Table of formation energy, volume per atom and density for crystals that contain boron

Below are the formation energy, volume per atom and density of 9 crystals that contain boron. All values come from r2SCAN+D3(BJ) calculations run in VASP.

\begin{tabular}{lrrrr}
\hline
crystal & structure & formation energy (eV/atom) & volume per atom (Å³) & density (g/cm³) \\
\hline
B5SbN6 & P-6m2 & 0.62 & 10.861 & 3.31 \\
AlB4Sb2N3 & Cm & 0.02 & 14.965 & 3.95 \\
B6SbN5 & Amm2 & -0.36 & 10.599 & 3.35 \\
Sc2AlB3N6 & P3m1 & -0.64 & 10.599 & 3.05 \\
InB6N7 & Fmm2 & -0.98 & 9.769 & 3.37 \\
AlB3As2N6 & P3m1 & -0.25 & 10.688 & 3.80 \\
GaB2N3 & P-6m2 & -0.30 & 10.912 & 3.38 \\
InB3N4 & C2/m & -0.55 & 10.449 & 4.04 \\
In3B5N8 & P3m1 & 0.08 & 11.335 & 4.67 \\
\hline
\end{tabular}

Crystals with a higher formation energy mostly have a larger volume per atom as well. Compare B5SbN6 and AlB4Sb2N3: the formation energy is 0.62 eV/atom for B5SbN6 and 0.02 eV/atom for AlB4Sb2N3, while the volume per atom is 10.861 Å³ and 14.965 Å³. So the crystal with the higher formation energy here has the smaller volume per atom.

Splitting the table gives a mean formation energy of 0.09 eV/atom for the 3 crystals that contain antimony and −0.44 eV/atom for all others. B5SbN6 has the highest formation energy, 0.62 eV/atom, while InB6N7 has the lowest, −0.98 eV/atom.